Exercise: comparing minimum direct gap and mean nearest-neighbour distance across crystals that contain germanium

Using HSE06 as implemented in the unnamed plane-wave code, the minimum direct gap and mean nearest-neighbour distance were calculated for 10 crystals that contain germanium. The results are shown below.

```
crystal     structure  minimum direct gap (eV)  mean nearest-neighbour distance (Å)
GeC              Iba2                     1.51                                1.761
In2Ge2O7         C2/m                     3.89                                1.812
GeO2             Pbcn                     4.06                                1.864
ZnGeO3           Pnma                     4.00                                1.912
K2Ge2Pb2O7        P-3                     4.45                                1.982
TiGeP2O            Cc                     1.58                                1.984
Ga2GeTe         I-42d                     0.95                                2.524
MgAg2GeTe4      I-42m                     0.82                                2.683
GeTe              R3m                     1.03                                2.814
GeSn4Te5           I4                     0.74                                2.965
```

- Here the mean nearest-neighbour distance and the minimum direct gap tend to move in opposite directions.
- Check K2Ge2Pb2O7 and GeC for yourself. K2Ge2Pb2O7 has the larger mean nearest-neighbour distance (1.982 Å, against 1.761 Å for GeC), yet its minimum direct gap (4.45 eV) is larger than that of GeC (1.51 eV).
- Splitting the table helps: the 5 crystals that contain oxygen average 3.60 eV in minimum direct gap, while the others average 1.01 eV.
- The mean nearest-neighbour distance is 1.982 Å for K2Ge2Pb2O7 and 1.984 Å for TiGeP2O, nearly the same. The minimum direct gap, however, is 4.45 eV for the first and 1.58 eV for the second.